For 10 crystals of space group P4mm I have put together the density of states near the Fermi level and mean nearest-neighbour distance below. None of these numbers are measured. They come from PBEsol calculations run in CP2K 2026.2.

\begin{tabular}{lrr}
\hline
crystal & DOS within 0.2 eV of the Fermi level (states/eV per atom) & mean nearest-neighbour distance (Å) \\
\hline
TiRu2MoN2 & 0.8 & 2.0029 \\
HfRu2MoN2 & 0.8 & 2.0598 \\
NbSnPb2O6 & 0.1 & 2.0919 \\
Al5Ni3CuRh & 0.4 & 2.5115 \\
TiPbSe3 & 0.2 & 2.5344 \\
CaSnS3 & 0.2 & 2.5516 \\
TiTaCo3Ru3 & 1.2 & 2.5610 \\
Sr2Pd4SbAs2P & 0.4 & 2.6766 \\
BaNbAg2Sb4 & 0.4 & 2.9580 \\
BaScAg2Sb4 & 0.6 & 3.0224 \\
\hline
\end{tabular}

The density of states near the Fermi level does not follow the mean nearest-neighbour distance in any obvious way in this set. The mean nearest-neighbour distance is almost identical for TiPbSe3 and TiTaCo3Ru3, at 2.5344 Å and 2.5610 Å. Their density of states near the Fermi level is not: 0.2 states/eV per atom for TiPbSe3 and 1.2 states/eV per atom for TiTaCo3Ru3.